**Calculated mean nearest-neighbour distance, work function, density of states near the Fermi level and surface energy for films with (100) faces**

For 8 films with (100) faces I computed the mean nearest-neighbour distance, work function, density of states near the Fermi level and surface energy using PBE as implemented in VASP. The values are collected below.

```
crystal        crystal structure    film  mean nearest-neighbour distance (Å)  work function (eV)  DOS within 0.2 eV of the Fermi level (states/eV per atom)  surface energy (J/m²)
Ti4CN(100)                  Cmmm   7.1 Å                               2.0661               3.632                                                      1.042                    2.6
CoNiCuMo(100)              I-4m2   5.4 Å                               2.4742               4.634                                                      1.349                    2.4
ZrSi(100)                   Pnma   3.5 Å                               2.5653               3.036                                                      0.882                    2.3
TiSi2(100)                  Fddd   8.4 Å                               2.4861               3.951                                                      0.643                    2.1
Pt2Si(100)                I4/mmm   9.9 Å                               2.4599               5.202                                                      0.448                    1.5
LaSi(100)                   Cmcm  11.5 Å                               2.7779               3.376                                                      0.877                    1.2
BaNiS2(100)               P4/nmm   4.4 Å                               2.4150               3.706                                                      0.638                    0.6
IrTe2(100)                  C2/m  10.1 Å                               2.6099               4.721                                                      0.513                    0.5
```

In this set the surface energy is lowest for IrTe2(100) (0.5 J/m²) and highest for Ti4CN(100) (2.6 J/m²). As a rule, a higher surface energy goes with a higher density of states near the Fermi level in this table. Compare Pt2Si(100) with BaNiS2(100): the first has the higher surface energy (1.5 J/m² against 0.6 J/m²) and still the lower density of states near the Fermi level (0.448 states/eV per atom against 0.638 states/eV per atom).